### Computed maximum zone-centre phonon frequency without LO shift and basal-plane lattice thermal conductivity at 300 K for crystals that contain germanium

Runs in the unnamed code with r2SCAN gave the maximum zone-centre phonon frequency without LO shift and basal-plane lattice thermal conductivity at 300 K of the 7 crystals that contain germanium listed in the table. Mean atomic mass was not a result of the runs. It was worked out from each formula.

```
crystal             max. phonon at Γ, no LO shift (cm⁻¹)  basal-plane lattice thermal conductivity at 300 K (W/(m K))  mean atomic mass (u)
ZnAu2GeTe4 (I-4)                                   207.8                                                            0                130.29
Cd2GeSnAs4 (I-4)                                   251.9                                                            8                 89.48
CdAg2GeSe4 (I-42m)                                 266.8                                                            1                 89.58
CuGeAsSe (R3m)                                     287.3                                                           15                 72.52
SiGe (R-3m)                                        489.5                                                           70                 50.36
TiGeO4 (I4_1/a)                                    810.7                                                            6                 30.75
Ge2SnN4 (R3m)                                      870.9                                                           22                 45.71
```

Crystals with a higher mean atomic mass mostly had a lower maximum zone-centre phonon frequency without LO shift. One case ran the other way: CdAg2GeSe4, with the higher mean atomic mass (89.58 u against 89.48 u for Cd2GeSnAs4), had a maximum zone-centre phonon frequency without LO shift of 266.8 cm⁻¹, higher than the 251.9 cm⁻¹ of Cd2GeSnAs4. The maximum zone-centre phonon frequency without LO shift ranged from 207.8 cm⁻¹ for ZnAu2GeTe4 up to 870.9 cm⁻¹ for Ge2SnN4.